Calculated band gaps of crystals of space group Imm2

Using SIESTA 5.4.2, we computed the band gaps of 7 crystals of space group Imm2 at the vdW-DF-cx level. The results are listed in the table. The geometries underlying these results were relaxed with PBE+D3(BJ) in a preceding step. The mean atomic mass listed in the table is not a calculated quantity but follows directly from the chemical formula.

| crystal | band gap (eV) | mean atomic mass (u) |
|---|---|---|
| AlB3Sb4 | 0.00 | 68 |
| AlB3P4 | 0.17 | 23 |
| AlB3As4 | 0.19 | 45 |
| Mo2TeS3 | 0.28 | 69 |
| WMo3S8 | 0.77 | 61 |
| W3MoS8 | 0.83 | 75 |
| AlB3N4 | 2.42 | 14 |

With a band gap of 2.42 eV, AlB3N4 stands at the upper end of the range, while AlB3Sb4, at 0.00 eV, marks the lower end. We find no evident connection between the band gap and the mean atomic mass for this set of crystals.